## Crystals of two elements and their calculated mean nearest-neighbour distance and density

For 17 crystals of two elements, the table gives the mean nearest-neighbour distance and density as obtained from GFN1-xTB calculations carried out with tblite 0.8.0. The column with the mean atomic mass is taken from the formula of each crystal rather than computed.

\begin{tabular}{lrrr}
\hline
crystal & mean nearest-neighbour distance (Å) & mean atomic mass (u) & density (g/cm³) \\
\hline
SiC7 (P-6m2) & 1.57 & 14 & 2.28 \\
GeC5 (P3m1) & 1.59 & 22 & 4.84 \\
VC (WC type) & 2.08 & 31 & 5.86 \\
Ti4C3 (R3m) & 2.11 & 33 & 4.87 \\
TiC (WC type) & 2.20 & 30 & 4.72 \\
WS3 (P6/mmm) & 2.34 & 70 & 4.21 \\
Si9Ge5 (C2) & 2.44 & 44 & 3.21 \\
WSe3 (ReO3 type) & 2.45 & 105 & 5.93 \\
WSe3 (P6/mmm) & 2.45 & 105 & 5.48 \\
SiSn (Cc) & 2.47 & 73 & 4.72 \\
GeSn (R3m) & 2.57 & 96 & 5.57 \\
SiSn3 (Imm2) & 2.60 & 96 & 5.20 \\
GeSn (Pmm2) & 2.60 & 96 & 5.61 \\
SiGe (rock salt) & 2.64 & 50 & 4.55 \\
NiRu11 (Pmm2) & 2.66 & 98 & 11.61 \\
NbW7 (C2/m) & 2.78 & 172 & 17.15 \\
TaW7 (Im-3m) & 2.78 & 183 & 18.40 \\
\hline
\end{tabular}

If the crystals are compared in pairs, the one with the larger mean nearest-neighbour distance mostly has the higher mean atomic mass too. SiGe and WSe3 (ReO3 type) show that the rule can fail. The mean nearest-neighbour distance is larger for SiGe (2.64 Å) than for WSe3 (ReO3 type) (2.45 Å), whereas the mean atomic mass is lower for SiGe (50 u) than for WSe3 (ReO3 type) (105 u).